We calculate the band gap, maximum zone-centre phonon frequency without LO shift and mean nearest-neighbour distance of 13 crystals that contain lithium with PBEsol in Quantum ESPRESSO, and the table below gives the results.

```
crystal          structure  band gap (eV)  max. phonon at Γ, no LO shift (cm⁻¹)  mean nearest-neighbour distance (Å)
LiInC             P6_3/mmc          0.273                                   541                                2.381
Li2MgPb            Heusler          0.000                                   318                                2.918
KLiTe             P6_3/mmc          2.392                                   340                                3.014
LiCu2Si            Heusler          0.000                                   453                                2.454
Na2LiPb              F-43m          0.000                                   226                                3.184
LiTaO3    cubic perovskite          2.336                                   616                                2.128
LiN3                  C2/m          3.669                                  2235                                1.426
LiTlGeF6             F-43m          4.408                                   570                                1.978
Li2MgPb           P6_3/mmc          0.000                                   350                                2.835
CaLiP                P-62m          1.280                                   400                                2.735
LiPb                 Fd-3m          0.000                                   215                                3.173
LiAlGeO4               I-4          3.990                                   814                                1.804
LiCu2Ge            Heusler          0.000                                   412                                2.509
```

- The maximum zone-centre phonon frequency without LO shift ranges from 215 cm⁻¹ for LiPb to 2235 cm⁻¹ for LiN3.
- The mean nearest-neighbour distance tends to fall as the maximum zone-centre phonon frequency without LO shift rises: where the maximum zone-centre phonon frequency without LO shift is higher, the mean nearest-neighbour distance is mostly smaller.
- The tendency does not hold for KLiTe and Li2MgPb (Heusler). Although KLiTe has the higher maximum zone-centre phonon frequency without LO shift of the two, 340 cm⁻¹ against 318 cm⁻¹, its mean nearest-neighbour distance of 3.014 Å is larger than the 2.918 Å of Li2MgPb (Heusler).